## Computed density of states near the Fermi level, formation energy, volume per atom and density for crystals that contain nitrogen

This table contains density of states near the Fermi level, formation energy, volume per atom and density of 14 crystals that contain nitrogen, computed at the PBE level with CP2K.

| crystal | DOS within 0.2 eV of the Fermi level (states/eV per atom) | formation energy (eV/atom) | volume per atom (Å³) | density (g/cm³) |
|---|---|---|---|---|
| Ta2N (P-31m) | 0.36 | -1.0098 | 13.32 | 15.615 |
| Ta2WCN2 (P-6m2) | 0.27 | -0.6937 | 10.82 | 14.989 |
| Hf4CN3 (Pm-3m) | 0.26 | -1.7205 | 11.80 | 13.511 |
| Hf5C2N3 (R-3m) | 0.23 | -1.6107 | 11.95 | 13.314 |
| CrW2CN2 (Amm2) | 0.50 | -0.3558 | 9.68 | 13.142 |
| ZrW2N3 (I4/mmm) | 0.52 | -0.4960 | 10.74 | 12.907 |
| VW3CN3 (Cm) | 0.42 | -0.3338 | 11.12 | 12.255 |
| TiTaN2 (Imm2) | 0.64 | -1.3635 | 10.36 | 10.294 |
| HfNb2N3 (Immm) | 0.29 | -1.3170 | 11.20 | 10.038 |
| TaNb3N4 (C2/m) | 0.40 | -1.0595 | 10.81 | 9.902 |
| HfTiN2 (C2/m) | 0.41 | -1.7893 | 10.72 | 9.849 |
| TiTaNb2N4 (P4/mmm) | 0.47 | -1.1730 | 10.55 | 9.258 |
| Nb3Ru2C2N3 (Amm2) | 0.43 | -0.3191 | 10.65 | 8.524 |
| BN (WC type) | 0.22 | 1.3354 | 5.95 | 3.463 |

Crystals with a larger volume per atom mostly have a higher density as well. Not all crystals follow this pattern. For TaNb3N4, the volume per atom is 10.81 Å³ and thus larger than the 9.68 Å³ of CrW2CN2, while the density of TaNb3N4 (9.902 g/cm³) is lower than that of CrW2CN2 (13.142 g/cm³). In g/cm³, density equals 1.6605 times the mean atomic mass in u over the volume per atom in Å³.

Calculations of this kind leave open whether all of these crystals can be made, and some of them exist only on paper.